Below are 10 crystals of three elements with their density, effective hole mass, volume per atom and minimum direct gap. Every value comes from a rev-vdW-DF2 calculation in CP2K 2026.2.

```
crystal,structure,density (g/cm³),hole mass (mₑ),volume per atom (Å³),minimum direct gap (eV)
Mg3CdSe4,P-43m,3.74,0.381,27.8,1.7
LuGaO3,R3m,7.49,1.359,13.0,1.2
TiPtS4,P2/m,5.44,0.502,18.9,0.5
Sc2GaN3,I4/mmm,5.10,0.347,10.9,0.5
SrWO4,I4_1/a,6.24,2.468,14.9,4.5
PbSb2O6,P-31m,6.49,0.702,15.5,2.0
Mg3PbSe4,P-43m,4.05,0.709,30.6,1.7
SnBrCl,Cmmm,3.69,0.788,35.1,2.1
HfTiO4,P-42_1m,7.04,2.195,11.4,2.3
AlAgTe2,I-42d,5.18,0.241,31.3,1.0
```

A mean minimum direct gap of 2.5 eV holds for the 4 crystals that contain oxygen, against 1.2 eV for the rest. Crystals with a larger effective hole mass mostly have a larger minimum direct gap as well. The tendency does not hold for LuGaO3 and PbSb2O6. The effective hole mass of LuGaO3 is larger (1.359 mₑ against 0.702 mₑ), but its minimum direct gap is smaller (1.2 eV against 2.0 eV).